For 15 sheets that contain niobium, we calculated work function and density of states near the Fermi level with LDA as implemented in GPAW 26.7.0, and the results are collected below. The geometries come from an earlier relaxation with PBE+D3(BJ).

| crystal | form | work function (eV) | DOS within 0.2 eV of the Fermi level (states/eV per atom) |
|---|---|---|---|
| NbIN | turned 180°, I over N | 3.9 | 0.6 |
| NbSe2 | 5 layers | 5.8 | 0.9 |
| NbSnSe2S2 | 2 layers | 5.8 | 0.4 |
| NbWS4 | 4 layers | 6.3 | 0.5 |
| NbSnS4 | 2 layers | 6.0 | 0.4 |
| NbFeSe4 | single layer | 5.0 | 0.3 |
| NbW2S6 | 2 layers | 6.1 | 0.4 |
| NbMoSe2S2 | single layer | 5.9 | 0.5 |
| NbS2 | parallel, S over a hollow | 6.4 | 0.8 |
| NbSbSe4 | single layer | 5.6 | 0.2 |
| Nb3Cl8 | 3 layers | 4.9 | 0.5 |
| ScNbSe2S2 | single layer | 6.0 | 0.2 |
| Nb2SnS6 | single layer | 5.9 | 0.3 |
| NbFeTe3 | 2 layers | 4.9 | 0.5 |
| Nb2PdS6 | 2 layers | 5.9 | 0.2 |

There is no obvious pattern linking the work function to the density of states near the Fermi level in these results. Although NbMoSe2S2 and ScNbSe2S2 share nearly the same work function, 5.9 eV and 6.0 eV, their densities of states near the Fermi level of 0.5 states/eV per atom and 0.2 states/eV per atom are clearly different. The work function runs from 3.9 eV for NbIN up to 6.4 eV for NbS2. Taking the 9 crystals that contain sulfur on their own gives a mean work function of 6.0 eV, against 5.0 eV for the others.